Here are 11 crystals that contain indium with their band gaps. The values come from HSE06 calculations run in VASP 6.6.1. Before these calculations, the structures had been relaxed with r2SCAN, which is another method. The mean atomic mass column comes straight from the formula, not from the calculations.

| crystal | band gap (eV) | mean atomic mass (u) |
|---|---|---|
| GaInSb2 (P3m1) | 0.0 | 107 |
| In7Sb2As4P (R3m) | 0.0 | 98 |
| In2CdSnP4 (I-42m) | 1.3 | 73 |
| CuInS2 (P3m1) | 0.0 | 61 |
| AlIn7N8 (P-42m) | 1.0 | 59 |
| AlIn5N6 (P3m1) | 0.9 | 57 |
| AlGa4In3P8 (Pm) | 1.7 | 56 |
| Ga5InAs2N4 (P3m1) | 0.0 | 56 |
| YIn2Cu3O6 (C2/m) | 2.4 | 50 |
| ScInCu2O4 (P-3m1) | 2.1 | 44 |
| Sc3AlIn3N7 (Cm) | 2.4 | 43 |

There is a general tendency for the mean atomic mass to be lower where the band gap is larger, with some exceptions. In2CdSnP4 doesn't fit that tendency. Its band gap is larger than that of Ga5InAs2N4 (1.3 eV against 0.0 eV), yet its mean atomic mass is higher (73 u against 56 u).